**Crystals of space group P4/mmm compared by mean nearest-neighbour distance, bulk modulus, longitudinal speed of sound and Debye temperature**

Below are mean nearest-neighbour distance, bulk modulus, longitudinal speed of sound and Debye temperature of 9 crystals of space group P4/mmm, calculated with PBEsol using Quantum ESPRESSO 7.5.

```
crystal,mean nearest-neighbour distance (Å),bulk modulus (GPa),longitudinal speed of sound (km/s),elastic Debye temperature (K)
Na2ICl,3.03,20,3.325,204.0
SnPbTe2,3.18,47,3.381,205.0
CaPbSe2,3.00,54,3.871,241.8
La2SbP,3.11,66,4.420,267.2
Sc2SbP,2.77,85,5.617,380.9
SrAuO2,2.25,112,4.473,318.5
MgZr2IN3,2.30,113,5.671,417.8
TiAl,2.80,121,7.451,569.4
NbRhIr2,2.73,326,5.982,472.5
```

The mean nearest-neighbour distance and the bulk modulus tend to move in opposite directions: larger mean nearest-neighbour distance, lower bulk modulus. TiAl and SrAuO2 go against this: TiAl has the larger mean nearest-neighbour distance (2.80 Å vs 2.25 Å), yet its bulk modulus is higher (121 GPa vs 112 GPa). SnPbTe2 has the largest mean nearest-neighbour distance (3.18 Å), SrAuO2 the smallest (2.25 Å).